We calculated the transverse speed of sound, density and elastic constant C13 of 8 crystals of space group P4/mmm with LDA in GPAW. The table reports the results.

```json
[
  {"crystal": "RbMg4As2P", "transverse speed of sound (km/s)": 2.47, "density (g/cm³)": 3.17, "C13 (GPa)": 12},
  {"crystal": "Hg2Ir", "transverse speed of sound (km/s)": 1.88, "density (g/cm³)": 16.06, "C13 (GPa)": 115},
  {"crystal": "NbCo2Rh", "transverse speed of sound (km/s)": 3.82, "density (g/cm³)": 10.68, "C13 (GPa)": 203},
  {"crystal": "Ba2ZrPbO6", "transverse speed of sound (km/s)": 3.40, "density (g/cm³)": 7.61, "C13 (GPa)": 85},
  {"crystal": "CsMg4As2P", "transverse speed of sound (km/s)": 2.59, "density (g/cm³)": 3.46, "C13 (GPa)": 14},
  {"crystal": "Al2CoCu", "transverse speed of sound (km/s)": 3.62, "density (g/cm³)": 6.25, "C13 (GPa)": 148},
  {"crystal": "Al2CuRh", "transverse speed of sound (km/s)": 3.23, "density (g/cm³)": 7.17, "C13 (GPa)": 152},
  {"crystal": "Al2CoRu", "transverse speed of sound (km/s)": 4.04, "density (g/cm³)": 7.39, "C13 (GPa)": 155}
]
```

Where the transverse speed of sound is higher, the elastic constant C13 is usually higher too. CsMg4As2P and Hg2Ir form an exception. The transverse speed of sound of CsMg4As2P (2.59 km/s) is higher than that of Hg2Ir (1.88 km/s). Even so, the elastic constant C13 of CsMg4As2P (14 GPa) is lower than that of Hg2Ir (115 GPa). Averaged over the 3 crystals that contain cobalt, the transverse speed of sound is 3.83 km/s. For the remaining crystals the mean is 2.71 km/s.

Measured volumes are usually slightly larger than those from LDA. Measured densities are correspondingly slightly lower.